Calculated density and volume per atom for a set of crystals of three elements

Listed below are 16 crystals of three elements together with their density and volume per atom. These quantities were computed with EAM, and the calculations were run in LAMMPS 22 Jul 2025. Unlike the other quantities, the mean atomic mass is determined by the formula alone and was not calculated.

| crystal | structure | density (g/cm³) | mean atomic mass (u) | volume per atom (Å³) |
|---|---|---|---|---|
| Ta2Ag3W3 | R-3m | 15.1 | 154.63 | 17.02 |
| Ta3W4Mo | Pm | 16.9 | 171.77 | 16.91 |
| Ti2TaMo3 | Cmmm | 9.4 | 94.09 | 16.56 |
| TiAlMo6 | Pm-3 | 8.2 | 81.32 | 16.40 |
| Ta5CoMo4 | P4/mmm | 13.7 | 134.75 | 16.31 |
| TiTaMo10 | I4/mmm | 10.4 | 99.03 | 15.88 |
| Pt6WMo2 | C2/m | 18.3 | 171.80 | 15.62 |
| Ti3Cu4W | I4mm | 8.2 | 72.70 | 14.70 |
| Cu2AgPt | Pmm2 | 13.1 | 107.51 | 13.60 |
| Cu3AgPt | R3m | 12.1 | 98.72 | 13.51 |
| Co2NiPt3 | Cmmm | 16.5 | 126.97 | 12.79 |
| CoNi2Pd | F-43m | 9.6 | 70.68 | 12.25 |
| AlFe3Co | Cm | 6.9 | 50.69 | 12.16 |
| Fe3Co2Cu7 | P-4m2 | 8.6 | 60.85 | 11.78 |
| Fe2Co2Ni | I4mm | 8.4 | 57.65 | 11.34 |
| CoNi6Pt | Pmm2 | 11.3 | 75.77 | 11.15 |

In general, the mean atomic mass tends to be higher where the volume per atom is larger. A counterexample is provided by TiAlMo6 and Co2NiPt3. With a volume per atom of 16.40 Å³, TiAlMo6 exceeds the 12.79 Å³ of Co2NiPt3 in this respect, yet its mean atomic mass is lower: 81.32 u, as opposed to 126.97 u for Co2NiPt3. The values of the volume per atom span the interval between 11.15 Å³, found for CoNi6Pt, and 17.02 Å³, found for Ta2Ag3W3. On average, the volume per atom is 16.54 Å³ for the 5 crystals that contain tantalum and 13.21 Å³ for the others.